In this exercise we work with 11 films that contain sulfur, whose minimum direct gap and electron affinity were computed at the HSEsol level in VASP 6.6.1. The crystal structures used here had previously been relaxed with PBEsol.

| crystal | crystal structure | film | minimum direct gap (eV) | electron affinity (eV) |
|---|---|---|---|---|
| Ge3TeSeS(010) | Cm | 5.9 Å | 1.115 | 4.2 |
| BaZnSO(100) | Cmcm | 7.8 Å | 3.193 | 2.1 |
| MgZn2S3(11-20) | R3m | 5.8 Å | 4.016 | 2.9 |
| ZnHgS2(11-20) | – | 8 Å, S at the surface | 2.344 | 4.2 |
| Ba2SO(11-20) | R-3m | 6.2 Å | 2.596 | 1.7 |
| ScInS2(11-20) | – | 7 Å, S at the surface | 1.657 | 3.9 |
| Mg2Si2SO5(100) | – | 12 Å, S at the surface | 3.682 | 3.0 |
| Ge2SeS(010) | Cm | 7.7 Å | 1.347 | 4.0 |
| GaInS2(100) | Pmn2_1 | 5.7 Å | 1.518 | 5.0 |
| Pb3SeS2(010) | Immm | 6.0 Å | 1.964 | 2.8 |
| SnPbSeS(11-20) | R3m | 8.4 Å | 1.532 | 3.4 |

At the top of the range stands GaInS2(100), with an electron affinity of 5.0 eV. At the bottom stands Ba2SO(11-20), with 1.7 eV. As a rule, though not without exceptions, a larger minimum direct gap goes with a smaller electron affinity in this table. MgZn2S3(11-20) runs against this trend. Its minimum direct gap is larger than that of Ba2SO(11-20) (4.016 eV against 2.596 eV), yet its electron affinity is larger (2.9 eV against 1.7 eV). Similar minimum direct gap does not guarantee similar electron affinity, as GaInS2(100) (1.518 eV, 5.0 eV) and SnPbSeS(11-20) (1.532 eV, 3.4 eV) show.